# A table of phosphorus-doped crystals that contain sulfur with their distance to the site's neighbours, substitution energy and maximum atomic spin moment

Using VASP 6.6.1 with r2SCAN+D3(BJ), the distance to the site's neighbours, substitution energy and maximum atomic spin moment were calculated for each of 7 phosphorus-doped crystals that contain sulfur, and the table records the results.

\begin{tabular}{lrrrrr}
\hline
crystal & crystal structure & defect & mean distance to neighbours (Å) & substitution energy (eV) & max. spin moment of an atom (μB) \\
\hline
PtSnSe2S2 & P3m1 & P-doped, cell of 36 atoms & 2.320 & 0.8 & 0.207 \\
GeSnSe3S & P3m1 & P-doped, cell of 24 atoms & 2.432 & 1.6 & 0.290 \\
VWSe2S2 & P3m1 & P-doped, cell of 24 atoms & 2.402 & 1.8 & 1.071 \\
Ga3InS4 & P3m1 & P-doped, cell of 32 atoms & 2.306 & 1.9 & 0.187 \\
GaS & P6\_3/mmc & P-doped, cell of 32 atoms & 2.286 & 2.1 & 0.199 \\
Sn2Se3S & P2/m & P-doped, cell of 24 atoms & 2.590 & 2.2 & 0.291 \\
HfSnS4 & P3m1 & P-doped, cell of 24 atoms & 2.568 & 3.1 & 0.263 \\
\hline
\end{tabular}

The largest maximum atomic spin moment in the table belonged to P-doped VWSe2S2, at 1.071 μB, while P-doped Ga3InS4 had the smallest maximum atomic spin moment, at 0.187 μB. The table showed a tendency for the distance to the site's neighbours to be larger in crystals whose maximum atomic spin moment was larger. Comparing P-doped VWSe2S2 with P-doped HfSnS4 gave a counterexample. The maximum atomic spin moment of P-doped VWSe2S2, 1.071 μB, was larger than that of P-doped HfSnS4, 0.263 μB, whereas its distance to the site's neighbours, 2.402 Å, was smaller than the 2.568 Å found for P-doped HfSnS4.

We treated the defects as neutral and referred their energies to the pure elements as the source and sink of atoms.